# Surface energy, mean nearest-neighbour distance and density of states near the Fermi level, computed for films with (001) faces that contain germanium

The following table gives surface energy, mean nearest-neighbour distance and density of states near the Fermi level for 10 films with (001) faces that contain germanium, as calculated by VASP at the PBEsol level.

```
crystal        crystal structure    film  surface energy (J/m²)  mean nearest-neighbour distance (Å)  DOS within 0.2 eV of the Fermi level (states/eV per atom)
LiGe(001)               I4_1/amd  22.9 Å                  0.503                                 2.68                                                        0.2
NbGe2(001)                I4/mmm  12.7 Å                  1.380                                 2.67                                                        0.3
NiRuGe2(001)              P2_1/m  18.9 Å                  1.779                                 2.38                                                        0.4
MnAlGe(001)               P4/nmm   5.8 Å                  1.430                                 2.60                                                        0.4
W3Si4Ge2(001)               C2/m   4.5 Å                  2.288                                 2.50                                                        0.5
TiSiGe(001)                 P2/c   4.2 Å                  1.946                                 2.48                                                        0.5
RhGe(001)                   Pnma   9.7 Å                  1.815                                 2.44                                                        0.5
CoNiSiGe(001)             P2_1/m   5.8 Å                  1.911                                 2.28                                                        0.6
Ta3Si5Ge(001)                 C2  13.2 Å                  2.616                                 2.57                                                        0.6
CoRuSiGe(001)               P2_1   4.7 Å                  2.046                                 2.32                                                        0.9
```

Of all entries, LiGe(001) has the largest mean nearest-neighbour distance, at 2.68 Å, and CoNiSiGe(001) the smallest, at 2.28 Å. Mean nearest-neighbour distance and density of states near the Fermi level tend to move in opposite directions across the table. The tendency does not hold for Ta3Si5Ge(001) compared with NiRuGe2(001). Although Ta3Si5Ge(001) has the larger mean nearest-neighbour distance (2.57 Å, against 2.38 Å for NiRuGe2(001)), its density of states near the Fermi level of 0.6 states/eV per atom is higher than the 0.4 states/eV per atom of NiRuGe2(001).